For 12 crystals of space group P4/mmm, the maximum atomic spin moment and volume per atom were calculated with VASP 6.6.1 at the PBE level and are given in the table. Values of the mean atomic mass follow from the composition and were not obtained from the calculations.

| crystal | max. spin moment of an atom (μB) | mean atomic mass (u) | volume per atom (Å³) |
|---|---|---|---|
| VGa4Co2Ni13 | 1.3 | 61 | 11.37 |
| BaCaMn2O6 | 2.7 | 38 | 11.55 |
| MnFe4CoNi2 | 2.7 | 57 | 11.59 |
| FeCo2SnB | 0.8 | 61 | 11.67 |
| Mn2Fe4CoPt | 2.6 | 73 | 12.33 |
| Al4CoNiCu2 | 0.5 | 44 | 12.59 |
| Co2Cu21Pd5 | 1.4 | 71 | 12.59 |
| MnCo2Ni2Pt2Ru | 3.4 | 98 | 12.86 |
| In2Ni8As | 0.0 | 70 | 13.08 |
| Al2Fe | 1.0 | 37 | 15.36 |
| TbY2ClO4 | 5.8 | 55 | 17.23 |
| DyY2ClO4 | 4.8 | 55 | 17.28 |

The largest volume per atom in the table is that of DyY2ClO4, 17.28 Å³, and the smallest is that of VGa4Co2Ni13, 11.37 Å³. The values show no clear connection between volume per atom and maximum atomic spin moment. MnCo2Ni2Pt2Ru and In2Ni8As differ little in volume per atom (12.86 Å³ against 13.08 Å³) but clearly in maximum atomic spin moment (3.4 μB against 0.0 μB).